## Crystals that contain platinum and their calculated density of states near the Fermi level, degree of spin polarisation near the Fermi level and net spin moment per atom

Calculations with r2SCAN in GPAW supply the density of states near the Fermi level, degree of spin polarisation near the Fermi level and net spin moment per atom of the 12 crystals that contain platinum shown below. The crystal structures had previously been relaxed with PBEsol, and these calculations were made on the relaxed structures. It should be understood that the mean atomic mass follows from the formula and is not a calculated result.

| crystal | DOS within 0.2 eV of the Fermi level (states/eV per atom) | degree of spin polarisation (%) | net moment per atom (μB) | mean atomic mass (u) |
|---|---|---|---|---|
| Al3CoPt4 (P3m1) | 0.4 | 6.8 | 0.206 | 115.0 |
| NiPt (P4/mmm) | 1.0 | 62.2 | 0.626 | 126.9 |
| CoPt (P4/mmm) | 0.7 | 59.6 | 1.205 | 127.0 |
| CoPt (CsCl type) | 0.8 | 79.4 | 1.219 | 127.0 |
| CrPt (P4/mmm) | 1.0 | 53.4 | 1.342 | 123.5 |
| Co2Pt (CdI2 type) | 0.7 | 57.4 | 1.342 | 104.3 |
| FeCoPt2 (Heusler) | 0.7 | 63.2 | 1.506 | 126.2 |
| MnCoPt2 (P3m1) | 0.4 | 4.8 | 1.551 | 126.0 |
| Fe2NiPt (Pmmm) | 0.6 | 51.6 | 1.741 | 91.4 |
| Fe5Co2PdPt2 (P4/mmm) | 0.6 | 54.6 | 1.966 | 89.4 |
| Fe5Co2NiPt2 (P4/mmm) | 0.6 | 55.0 | 1.970 | 84.6 |
| MnPt (CsCl type) | 0.4 | 32.7 | 2.278 | 125.0 |

The degree of spin polarisation near the Fermi level ranges from 4.8 % for MnCoPt2 to 79.4 % for CoPt (CsCl type). Crystals with a higher degree of spin polarisation near the Fermi level tend, on the whole, to have a higher density of states near the Fermi level as well. The tendency does not hold for CoPt (P4/mmm) and CrPt. With a degree of spin polarisation near the Fermi level of 59.6 %, CoPt (P4/mmm) lies above CrPt at 53.4 %, yet the density of states near the Fermi level of CoPt (P4/mmm) is lower, with 0.7 states/eV per atom against 1.0 states/eV per atom. A similar degree of spin polarisation near the Fermi level, 62.2 % for NiPt and 63.2 % for FeCoPt2, is accompanied here by a distinct difference in density of states near the Fermi level, 1.0 states/eV per atom as compared with 0.7 states/eV per atom.